### Crystals that contain ruthenium: computed densities of states near the Fermi level

We look at 8 crystals that contain ruthenium in this table. The densities of states near the Fermi level were calculated with LDA, using Elk 10.4.9. The crystal structures were relaxed beforehand with a different method, PBEsol. The mean atomic mass is listed for comparison. It is worked out from the formula alone.

| crystal | structure | DOS within 0.2 eV of the Fermi level (states/eV per atom) | mean atomic mass (u) |
|---|---|---|---|
| RuSi | CsCl type | 0.12 | 65 |
| TiRu | CsCl type | 0.28 | 74 |
| RuSi | NiAs type | 0.54 | 65 |
| TaAlCoRu | P4mm | 0.58 | 92 |
| Ru2SiGe | Pmn2_1 | 0.70 | 76 |
| NbAlCoRu | P4mm | 0.71 | 70 |
| IrRu | P4/mmm | 0.90 | 147 |
| RhRu | WC type | 1.07 | 102 |

The density of states near the Fermi level spans a range from 0.12 states/eV per atom for RuSi (CsCl type) to 1.07 states/eV per atom for RhRu. Crystals with a higher mean atomic mass tend to have a higher density of states near the Fermi level as well. The tendency does not always hold. For TaAlCoRu the mean atomic mass is 92 u, for NbAlCoRu it is 70 u. The density of states near the Fermi level of TaAlCoRu is 0.58 states/eV per atom, which is lower than the 0.71 states/eV per atom of NbAlCoRu.